**Density, band gap, mean nearest-neighbour distance and formation energy for a set of crystals of space group Fmm2: calculated values**

The following table contains 6 crystals of space group Fmm2. For each, the density, band gap, mean nearest-neighbour distance and formation energy were computed with rev-vdW-DF2 in VASP 6.6.1.

| crystal | density (g/cm³) | band gap (eV) | mean nearest-neighbour distance (Å) | formation energy (eV/atom) |
|---|---|---|---|---|
| Sr2Pb2SO3 | 6.6 | 0.64 | 2.46 | −1.826 |
| InB2As3 | 4.7 | 0.00 | 2.06 | 0.472 |
| Pb8SeS7 | 7.7 | 1.03 | 2.72 | −0.611 |
| Cd3Sn5Se8 | 5.9 | 0.00 | 2.78 | −0.268 |
| CuSn3O4 | 5.8 | 0.36 | 2.06 | −1.203 |
| Cd3Sn5S8 | 5.0 | 0.00 | 2.64 | −0.391 |

Averaged over the 3 crystals that contain sulfur, the band gap is 0.56 eV. For the others, the average is 0.12 eV. A larger band gap mostly goes together with a higher density in this table. The tendency does not hold for CuSn3O4 and Cd3Sn5Se8: with 0.36 eV the band gap of CuSn3O4 is larger than the 0.00 eV of Cd3Sn5Se8, while the density of CuSn3O4, 5.8 g/cm³, is lower than that of Cd3Sn5Se8, 5.9 g/cm³.